Calculated maximum atomic spin moment and Fermi velocity across crystals of two elements

The table lists 18 crystals of two elements. For each one it gives the maximum atomic spin moment and Fermi velocity. All values were calculated with PBEsol in GPAW 26.7.0. Before these calculations, the structures had been relaxed with PBE.

```
crystal             max. spin moment of an atom (μB)  mean Fermi velocity (×10⁵ m/s)
TiCu (Pmma)                                     0.00                           2.333
FeS (zinc blende)                               0.44                           4.018
TiCu (CsCl type)                                0.45                           2.636
AlCo (R-3m)                                     0.70                           3.313
NiPt (R-3m)                                     0.82                           3.188
Co2Cu (P4/mmm)                                  1.77                           2.331
Co3Rh (Cu3Au type)                              1.77                           2.799
Co2Rh (CdI2 type)                               1.81                           3.062
CoAg (Cmmm)                                     1.84                           3.161
CoRh (R-3m)                                     1.85                           3.440
CoPt (P4/mmm)                                   1.91                           3.718
CoRh (CsCl type)                                2.07                           2.880
FeCo (WC type)                                  2.37                           2.236
AlFe3 (Fm-3m)                                   2.37                           2.530
FeCo3 (Cu3Au type)                              2.58                           3.301
Fe2Pt (CdI2 type)                               2.77                           2.903
FeRh (CsCl type)                                3.14                           2.947
FePd3 (I4/mmm)                                  3.20                           2.981
```

FePd3 has the largest maximum atomic spin moment in the table, at 3.20 μB. TiCu (Pmma) has the smallest, at 0.00 μB. In this set, the Fermi velocity does not track the maximum atomic spin moment. The two seem unrelated. Split the table in two. The 3 crystals that contain copper average 0.74 μB in maximum atomic spin moment, the rest 1.98 μB.